# Band gap and surface energy of films with (101) faces

This table records the calculated band gap and surface energy for 6 films with (101) faces. All calculations were done with AM05 in SIESTA.

```
crystal        crystal structure    film  band gap (eV)  surface energy (J/m²)
Na4SeS(101)               P4/mmm  15.3 Å            2.4                   0.24
KInTe2(101)               I4/mcm   5.7 Å            1.9                   0.14
BaZn2As2(101)             I4/mmm   7.8 Å            0.7                   0.69
SrCo2As2(101)             I4/mmm   7.5 Å            0.0                   1.06
NiRu(101)                 P4/mmm  10.5 Å            0.0                   2.56
TaP4(101)                 P4/mmm  10.8 Å            0.0                   0.98
```

Across the table, the surface energy was generally lower for crystals whose band gap was larger. The tendency did not hold for Na4SeS(101) and KInTe2(101). Although the band gap of Na4SeS(101) was larger (2.4 eV, compared with 1.9 eV), its surface energy came out higher (0.24 J/m², compared with 0.14 J/m²). In this set, the surface energy was highest for NiRu(101), with 2.56 J/m², and lowest for KInTe2(101), with 0.14 J/m².